For 7 point defects in crystals that contain rubidium, the maximum shift of a host atom and maximum gap near the Fermi level were calculated with PBE, using VASP, and the results are collected in the following table.

<table>
<tr><th>crystal</th><th>crystal structure</th><th>defect</th><th>max. shift of a host atom (Å)</th><th>max. gap near the Fermi level (eV)</th></tr>
<tr><td>Rb2PtBr6</td><td>Fm-3m</td><td>Pt vacancy, cell of 35 atoms</td><td>0.2</td><td>1.00</td></tr>
<tr><td>RbClO3</td><td>R3m</td><td>Rb vacancy, cell of 34 atoms</td><td>0.3</td><td>5.43</td></tr>
<tr><td>RbLuO2</td><td>R-3m</td><td>O vacancy, cell of 27 atoms</td><td>0.1</td><td>2.28</td></tr>
<tr><td>Rb3K3Au2O2</td><td>P-4m2</td><td>K-on-Rb antisite (site 1 of 2), cell of 30 atoms</td><td>0.1</td><td>0.23</td></tr>
<tr><td>CsRbICl</td><td>P4mm</td><td>Rb vacancy, cell of 31 atoms</td><td>0.8</td><td>4.14</td></tr>
<tr><td>CsRbK2I2Br2</td><td>I-4m2</td><td>Cs-on-K antisite (next to 2 Br and 4 I), cell of 32 atoms</td><td>0.2</td><td>3.82</td></tr>
<tr><td>RbLi6BiO6</td><td>R-3m</td><td>Li vacancy, cell of 27 atoms</td><td>0.2</td><td>2.87</td></tr>
</table>

On the whole, the crystals with the larger maximum shift of a host atom are also those with the larger maximum gap near the Fermi level. An exception is the Pt vacancy in Rb2PtBr6. Its maximum shift of a host atom of 0.2 Å exceeds the 0.1 Å of the O vacancy in RbLuO2, but its maximum gap near the Fermi level, 1.00 eV, is smaller than that of the O vacancy in RbLuO2, 2.28 eV. The maximum gap near the Fermi level ranges from 0.23 eV for the K-on-Rb antisite in Rb3K3Au2O2 to 5.43 eV for the Rb vacancy in RbClO3.